This entry records minimum direct gaps of 13 crystals that contain silicon. The values were calculated with HSE06@PBE, using GPAW. Relaxation of the structures had been done with PBEsol, ahead of the calculations listed here. The mean atomic mass came from the formula, not from the calculations.

| crystal | structure | mean atomic mass (u) | minimum direct gap (eV) |
|---|---|---|---|
| BaTlSiH | P3m1 | 92.70 | 0.4 |
| SiGe3 | P3m1 | 61.49 | 0.8 |
| HfSiO4 | P-3m1 | 45.10 | 5.5 |
| Y3SiF5 | P-62m | 43.31 | 1.2 |
| Si5Sn | I-4m2 | 43.19 | 0.8 |
| Si2SnPbO8 | Pm | 42.51 | 2.4 |
| Si3Ge | P-4m2 | 39.22 | 1.2 |
| Zr3SiO8 | C2/m | 35.81 | 4.4 |
| Zr3Si3N8 | R-3m | 33.57 | 2.9 |
| MgSiP2 | Pna2_1 | 28.58 | 2.6 |
| Al2SiO5 | Pnnm | 20.26 | 6.8 |
| Mg2SiO4 | spinel | 20.10 | 7.0 |
| SiO2 | Ama2 | 20.03 | 7.5 |

At the top of the range in minimum direct gap stood SiO2 with 7.5 eV, and at the bottom BaTlSiH with 0.4 eV. A tendency showed between mean atomic mass and minimum direct gap: as one rose, the other mostly fell.

Against this tendency, HfSiO4 had a higher mean atomic mass than Si3Ge (45.10 u and 39.22 u) but a larger minimum direct gap (5.5 eV and 1.2 eV). A further case was recorded for Zr3SiO8 and MgSiP2. Of the two, Zr3SiO8 had the higher mean atomic mass, at 35.81 u against 28.58 u. Its minimum direct gap, however, was larger: 4.4 eV for Zr3SiO8 against 2.6 eV for MgSiP2. Averaged over the 6 crystals that contain oxygen, the minimum direct gap was 5.6 eV. For the rest it was 1.4 eV.